**Results for crystals of the NiAs type: lattice parameter a and elastic constant C44**

The table below gives the lattice parameter a and elastic constant C44 of 9 crystals of the NiAs type, all calculated with LDA in SIESTA.

```
crystal	a (Å)	C44 (GPa)
WN	2.863	96.1
HfN	3.099	140.1
PdTe	4.166	27.3
TaN	2.921	245.2
AuSn	4.309	33.2
NbN	2.947	222.7
CdSe	3.969	14.0
NbS	3.246	197.2
PdS	3.548	9.9
```

Of all the crystals here, TaN has the highest elastic constant C44 (245.2 GPa) and PdS the lowest (9.9 GPa). On the whole, crystals with a larger lattice parameter a have a lower elastic constant C44, though not without exceptions.

The trend breaks down for AuSn and PdS. Although AuSn has the larger lattice parameter a of the two (4.309 Å and 3.548 Å), its elastic constant C44 is higher than that of PdS (33.2 GPa and 9.9 GPa). The 4 crystals that contain nitrogen have a mean elastic constant C44 of 176.0 GPa, compared with 56.3 GPa for the rest.